This table gives the density and mean nearest-neighbour distance of 9 crystals that contain germanium. All values were calculated with PET-MAD-S 1.6 using UPET.

```
crystal,density (g/cm³),mean nearest-neighbour distance (Å)
ZrSiGeO6 (P2),2.93,1.6909
CaAl2Ge2 (P-3m1),3.69,2.6370
SiGe5C2 (R3m),5.17,2.1211
Ge3Se2S (Immm),5.23,2.7593
Ge3Sn (P6_3mc),5.35,2.5232
Si4Ge3Pb3 (Cm),5.84,2.5252
TiGe2SnO8 (Cmm2),5.93,1.9073
Mo2Si3Ge (P4mm),7.04,2.5765
Ge2PbC (P-6m2),7.24,2.1781
```

For these crystals, knowing the density says little about the mean nearest-neighbour distance. The lowest density in this set is that of ZrSiGeO6 (2.93 g/cm³), and the highest is that of Ge2PbC (7.24 g/cm³). A similar density does not imply a similar mean nearest-neighbour distance, as Si4Ge3Pb3 and TiGe2SnO8 show: their densities are 5.84 g/cm³ and 5.93 g/cm³, their mean nearest-neighbour distances 2.5252 Å and 1.9073 Å.